For 17 crystals that contain lead, the formation energy, maximum zone-centre phonon frequency without LO shift and Poisson's ratio were calculated with PET-OMAD-S using UPET, and the results are given in the following table.

| crystal | formation energy (eV/atom) | max. phonon at Γ, no LO shift (cm⁻¹) | Poisson's ratio |
|---|---|---|---|
| Pb2Bi (P6_3/mmc) | 0.01 | 77.3 | 0.4571 |
| Pb2TeS (P4/mmm) | -0.38 | 96.5 | 0.2918 |
| Pb4IBr7 (Cm) | -0.97 | 138.4 | 0.3445 |
| Pb3SeS2 (I4/mmm) | -0.54 | 176.7 | 0.2984 |
| Ca2GaPb (Amm2) | -0.52 | 178.0 | 0.2317 |
| Pb6Te2SeS3 (C2/m) | -0.47 | 180.4 | 0.2938 |
| MgPbTeSe (R3m) | -0.71 | 198.5 | 0.2802 |
| Pb5SeS4 (I4/mmm) | -0.54 | 200.9 | 0.2987 |
| Na2LiPb (F-43m) | -0.17 | 216.4 | 0.3312 |
| ZnPb4TeSe4 (P3m1) | -0.48 | 239.3 | 0.3052 |
| Cd2SnPbS4 (Cmmm) | -0.49 | 250.4 | 0.3222 |
| SiSn2Pb5 (R3m) | 0.26 | 287.1 | 0.3416 |
| SiGe2Pb (P-4m2) | 0.21 | 345.8 | 0.3048 |
| Si5Ge6Pb (C2) | 0.09 | 391.5 | 0.2751 |
| Ge4SnPb4C (R3m) | 0.56 | 438.8 | 0.3276 |
| Si3Ge3Pb2 (Cm) | 0.20 | 441.6 | 0.2861 |
| Si3Ge2PbC2 (Cmm2) | 0.42 | 727.7 | 0.2799 |

The formation energy ranged from -0.97 eV/atom for Pb4IBr7 to 0.56 eV/atom for Ge4SnPb4C. On the whole, where the formation energy was higher, the maximum zone-centre phonon frequency without LO shift was higher too. Compared with Pb5SeS4, Pb2Bi had a higher formation energy, 0.01 eV/atom against -0.54 eV/atom, and yet a lower maximum zone-centre phonon frequency without LO shift, 77.3 cm⁻¹ against 200.9 cm⁻¹, contrary to the tendency.